Crystals that contain iridium: density of states near the Fermi level, Fermi velocity and volume per atom

Below, 6 crystals that contain iridium are compared by their density of states near the Fermi level, Fermi velocity and volume per atom. Every entry is a calculated result, obtained with rMS-RPBEl in VASP 6.6.1.

\begin{tabular}{lrrr}
\hline
crystal & DOS within 0.2 eV of the Fermi level (states/eV per atom) & mean Fermi velocity (×10⁵ m/s) & volume per atom (Å³) \\
\hline
TaIr (P4/mmm) & 0.7 & 6.532 & 15.683 \\
IrSi (CsCl type) & 1.1 & 3.254 & 13.206 \\
ZrTiIrMo (F-43m) & 0.8 & 3.731 & 16.467 \\
TiVIrMo (F-43m) & 0.3 & 3.492 & 14.445 \\
TiTaIrMo (F-43m) & 0.3 & 4.672 & 15.629 \\
TiIrWMo (F-43m) & 0.7 & 3.693 & 15.192 \\
\hline
\end{tabular}

The volume per atom ranges from 13.206 Å³ for IrSi to 16.467 Å³ for ZrTiIrMo. In general, the Fermi velocity rises with the volume per atom, though not in every case.

ZrTiIrMo and TaIr run against this tendency. ZrTiIrMo has the larger volume per atom (16.467 Å³ against 15.683 Å³), yet its Fermi velocity is lower (3.731 ×10⁵ m/s against 6.532 ×10⁵ m/s). The volume per atom hardly separates TaIr (15.683 Å³) from TiTaIrMo (15.629 Å³). The Fermi velocity does, with 6.532 ×10⁵ m/s against 4.672 ×10⁵ m/s. These calculations say nothing about whether every crystal listed can be made. Some of the crystals exist only on paper.